**Values of lattice parameter a and density calculated for crystals of space group R-3m that contain iodine**

The lattice parameter a and density reported here for 7 crystals of space group R-3m that contain iodine are calculated values. They were obtained with the unnamed plane-wave code, using r2SCAN+rVV10.

| crystal | a (Å) | density (g/cm³) |
|---|---|---|
| CdI2 | 4.2466 | 5.65 |
| SnI2 | 4.4718 | 5.07 |
| CdPbI4 | 4.3702 | 5.89 |
| BaI2 | 5.1894 | 4.29 |
| PbI2 | 4.5607 | 5.99 |
| Y2GeI2 | 4.2171 | 5.16 |
| HgPbI4 | 4.3935 | 6.48 |

The lattice parameter a does not follow the density in any clear way for these crystals. The lattice parameter a is largest for BaI2 (5.1894 Å) and smallest for Y2GeI2 (4.2171 Å).